Elastic constant C44 and formation energy for crystals that contain rhodium

For each of 12 crystals that contain rhodium, the file records the elastic constant C44 and formation energy as calculated with PET-OMat-S using UPET 0.3.1.

| crystal | structure | C44 (GPa) | formation energy (eV/atom) |
|---|---|---|---|
| FeRh | CsCl type | 108 | -0.025 |
| In2CuRh | P4/mmm | 46 | -0.136 |
| Mg2FeNi4RhC2 | I4/mmm | 75 | -0.166 |
| MnRh | CsCl type | 91 | -0.218 |
| NaRhGe3 | I4mm | 15 | -0.228 |
| Al6CuRh | P-6m2 | 23 | -0.288 |
| ZnRhIrGe | F-43m | 59 | -0.335 |
| Al3RhN | Pm-3m | 65 | -0.496 |
| TiMnRhGe | F-43m | 98 | -0.586 |
| TaAlRhRu | P4mm | 90 | -0.671 |
| Al3NiRhRu | P4mm | 106 | -0.820 |
| Al6Pt3Rh | P3m1 | 73 | -0.963 |

FeRh has the highest formation energy of all entries, at -0.025 eV/atom. At the other end is Al6Pt3Rh, with -0.963 eV/atom. The elastic constant C44 of a crystal here gives little indication of its formation energy.